Work function and mean nearest-neighbour distance for a set of films with (100) faces

For 11 films with (100) faces, the work function and mean nearest-neighbour distance given here were calculated with PBE, using Quantum ESPRESSO.

```
crystal,crystal structure,film,work function (eV),mean nearest-neighbour distance (Å)
Ti5C2N3(100),C2/m,13.1 Å,4.17,2.0468
WMo3N2(100),Imm2,8.4 Å,4.01,2.0792
CoNi2Si6(100),I4/mmm,7.6 Å,4.88,2.3222
CoPdSi2(100),P2_1,9.3 Å,4.60,2.3755
NiIrGe2(100),Pmn2_1,7.3 Å,4.65,2.3994
NiCu6(100),C2/m,12.6 Å,4.61,2.5053
TiTa2W3(100),P2/m,5.6 Å,3.85,2.6147
PtMo(100),–,"9 Å, Mo at the surface",5.12,2.6719
TiPt2Mo(100),–,"9 Å, Ti at the surface",4.63,2.7103
CuAgAu2Sn2(100),Immm,6.0 Å,4.33,2.7287
NaYBi(100),I4/mmm,6.7 Å,3.24,3.2033
```

Within this table, the work function and the mean nearest-neighbour distance show no clear relation to each other. Averaged over the 3 crystals that contain nickel, the work function is 4.71 eV. For the others it is 4.24 eV. Of all entries, the work function is largest for PtMo(100) and smallest for NaYBi(100), the values being 5.12 eV and 3.24 eV respectively.